## The defect formation energy, outward shift of the neighbours and maximum shift of a host atom of some point defects in crystals that contain oxygen

Below are 12 point defects in crystals that contain oxygen. Their defect formation energy, outward shift of the neighbours and maximum shift of a host atom come from calculations with MACE-MPA-0 in MACE 0.3.16.

```
crystal	crystal structure	defect	defect formation energy (eV)	mean outward shift of neighbours (Å)	max. shift of a host atom (Å)
PaYO4	I4_1/amd	Pa vacancy, cell of 23 atoms	20.1	0.19	0.23
BaTiO3	Amm2	Ba vacancy, cell of 29 atoms	8.4	0.06	0.10
ZrHfO4	I4_1/a	O vacancy, cell of 23 atoms	5.9	0.08	0.24
ZrHf2TiO8	Pm	O vacancy (next to 2 Hf and 1 Zr), cell of 23 atoms	5.1	0.19	0.39
SiSn3O8	Immm	O vacancy (next to 1 Si and 2 Sn), cell of 35 atoms	3.8	-0.02	0.24
MgCdSiSnO6	R3	Cd-on-Sn antisite, cell of 70 atoms	3.6	0.14	0.23
LiAg3O2	Ibam	O vacancy, cell of 23 atoms	2.0	0.00	0.30
Ca3ZnCu2O6	P2/m	Zn-on-Cu antisite, cell of 24 atoms	-0.8	0.04	0.05
Mg2ZnHgO4	Amm2	Zn-on-Hg antisite, cell of 32 atoms	-2.6	-0.24	0.25
IrSnO4	I4_1md	Sn-on-Ir antisite, cell of 24 atoms	-2.7	0.05	0.05
MgZn3O4	Pm-3m	Mg-on-Zn antisite, cell of 32 atoms	-2.8	-0.02	0.03
Al3InO6	R3	Al-on-In antisite, cell of 40 atoms	-3.4	-0.17	0.23
```

The highest defect formation energy belongs to the Pa vacancy in PaYO4, with 20.1 eV. The lowest defect formation energy belongs to the Al-on-In antisite in Al3InO6, with -3.4 eV. The defect formation energy and the outward shift of the neighbours tend to rise together. A crystal with a higher defect formation energy usually has a larger outward shift of the neighbours too. An exception is the O vacancy in SiSn3O8. Its defect formation energy is higher than that of the Sn-on-Ir antisite in IrSnO4, at 3.8 eV against -2.7 eV. Its outward shift of the neighbours is smaller, though, at -0.02 Å against 0.05 Å. We split the table into two groups. The 3 crystals that contain zinc have a mean defect formation energy of -2.1 eV. The others average 4.8 eV. The defects carry no charge. Their energies count atoms as exchanged with the pure elements.